Here we give calculated work function and surface energy for 10 films that contain yttrium. All values come from PBE runs in GPAW 26.7.0.

```json
[
  {"crystal": "BaYAs(100)", "crystal structure": "I4/mmm", "film": "8.9 Å", "work function (eV)": 2.1, "surface energy (J/m²)": 0.057},
  {"crystal": "Y2Sc3AlN6(010)", "crystal structure": "C2/m", "film": "4.9 Å", "work function (eV)": 2.9, "surface energy (J/m²)": 2.525},
  {"crystal": "YAlNi(10-10)", "crystal structure": "P-62m", "film": "6.0 Å", "work function (eV)": 2.9, "surface energy (J/m²)": 1.448},
  {"crystal": "Y2C(11-20)", "crystal structure": "R-3m", "film": "5.4 Å", "work function (eV)": 2.9, "surface energy (J/m²)": 1.376},
  {"crystal": "YAu(110)", "crystal structure": "CsCl type", "film": "5.1 Å", "work function (eV)": 3.3, "surface energy (J/m²)": 0.953},
  {"crystal": "YTlGe(010)", "crystal structure": "Cmcm", "film": "10.3 Å", "work function (eV)": 3.3, "surface energy (J/m²)": 0.865},
  {"crystal": "Li3YBi2(10-10)", "crystal structure": "P-3m1", "film": "4.0 Å", "work function (eV)": 3.4, "surface energy (J/m²)": 0.792},
  {"crystal": "YTe(11-20)", "crystal structure": "NiAs type", "film": "4.2 Å", "work function (eV)": 3.6, "surface energy (J/m²)": 0.485},
  {"crystal": "YZn4Au(11-20)", "crystal structure": "P6/mmm", "film": "6.6 Å", "work function (eV)": 4.1, "surface energy (J/m²)": 1.004},
  {"crystal": "YB12(001)", "crystal structure": "Fm-3m", "film": "7.5 Å", "work function (eV)": 5.2, "surface energy (J/m²)": 3.738}
]
```

Comparing work function with surface energy across the table reveals no clear pattern. Of all entries, YB12(001) has the highest surface energy, at 3.738 J/m², and BaYAs(100) the lowest, at 0.057 J/m².